# Electron affinity, band gap and ionisation energy computed for films that contain zinc

This table holds electron affinity, band gap and ionisation energy for 14 films that contain zinc, each obtained from PBEsol calculations run in GPAW.

```
crystal	crystal structure	film	electron affinity (eV)	band gap (eV)	ionisation energy (eV)
K4ZnAs2(11-20)	R-3m	5.7 Å	1.56	0.57	2.13
BaZn2As2(101)	I4/mmm	7.8 Å	3.90	0.57	4.47
Ca2Mg10Zn3O15(100)	–	13 Å, Ca at the surface	2.39	0.58	2.97
LiZnP(110)	–	8 Å, Li at the surface	2.77	1.28	4.05
Zn2CdTe3(100)	I-4m2	6.6 Å	3.74	1.43	5.18
ZnCdHgTe3(100)	Imm2	4.5 Å	3.52	1.63	5.15
Mg2Zn3Te5(100)	Imm2	6.6 Å	3.66	1.73	5.39
Zn5Te4Se(010)	Cm	8.5 Å	3.43	1.84	5.27
ZnSe(11-20)	wurtzite	11.9 Å	3.86	1.90	5.75
Mg2ZnGeO4(110)	–	8 Å, Ge at the surface	2.45	1.96	4.41
MgZnCdTe3(10-10)	P6_3mc	3.9 Å	3.38	2.02	5.41
Mg3ZnO4(110)	P4/mmm	6.3 Å	2.47	2.35	4.83
CaZnF4(010)	Cmmm	7.1 Å	3.27	4.77	8.03
MgZnHF3(110)	Cmcm	13.5 Å	2.67	5.09	7.76
```

A larger band gap tends to go with a higher ionisation energy in this set. Mg2ZnGeO4(110) and Zn2CdTe3(100) go against this: Mg2ZnGeO4(110) has the larger band gap (1.96 eV against 1.43 eV), yet its ionisation energy is lower, 4.41 eV against 5.18 eV.